### Crystals that contain gallium: calculated elastic constant C33, density and bulk modulus

Here we present elastic constant C33, density and bulk modulus for 8 crystals that contain gallium, all calculated with PET-OMAD-S in UPET 0.3.1.

| crystal | structure | C33 (GPa) | density (g/cm³) | bulk modulus (GPa) |
|---|---|---|---|---|
| GaIr2Pb | P-6m2 | 261 | 14.83 | 151 |
| LiHfGa | P-6m2 | 131 | 8.59 | 83 |
| AlGaBi2 | P-4m2 | 58 | 6.70 | 41 |
| Y3Ga2InN6 | P3m1 | 182 | 5.47 | 127 |
| BaSrAlGa3 | P3m1 | 59 | 4.74 | 39 |
| Al2Ga2Sb3P | P3m1 | 116 | 4.63 | 55 |
| Al4Ga2As5N | P3m1 | 158 | 4.23 | 76 |
| GaAlP2 | P-4m2 | 120 | 3.25 | 81 |

The bulk modulus ranges from 39 GPa for BaSrAlGa3 to 151 GPa for GaIr2Pb. Crystals with a higher bulk modulus tend to have a higher elastic constant C33 as well. The trend does not hold for LiHfGa and Al4Ga2As5N. Although LiHfGa has the higher bulk modulus (83 GPa versus 76 GPa), its elastic constant C33 of 131 GPa is lower than the 158 GPa of Al4Ga2As5N. The mean bulk modulus comes to 58 GPa across the 5 crystals that contain aluminium, and to 120 GPa across the others.